# Comparison of crystals of 5 elements by calculated band gap and effective electron mass

Listed below are the band gap and effective electron mass of 8 crystals of 5 elements, as calculated with PBE in GPAW with local orbitals.

| crystal | structure | band gap (eV) | electron mass (mₑ) |
|---|---|---|---|
| Si4GeSn2CO16 | C2 | 3.125 | 0.800 |
| HfAg4SnPb2Se8 | C2 | 0.675 | 0.690 |
| Mg2Cd2P2BrCl | C2 | 1.706 | 0.227 |
| Mg2Zn2TeSeS2 | P1 | 1.401 | 0.175 |
| MgZnCd2Te3Se | Pm | 0.893 | 0.091 |
| MgZnCd2Te3Se | Pmm2 | 0.859 | 0.090 |
| Al3In3SbAs2P3 | P31m | 0.298 | 0.074 |
| GaAuGeTeSe3 | P1 | 0.382 | 0.068 |

- Values of the effective electron mass range from 0.068 mₑ for GaAuGeTeSe3 to 0.800 mₑ for Si4GeSn2CO16.
- Crystals with a larger band gap tend to have a larger effective electron mass as well.
- An exception to this tendency is provided by Mg2Zn2TeSeS2 and HfAg4SnPb2Se8: Mg2Zn2TeSeS2 has the larger band gap of the two (1.401 eV against 0.675 eV), yet its effective electron mass (0.175 mₑ) is smaller than that of HfAg4SnPb2Se8 (0.690 mₑ).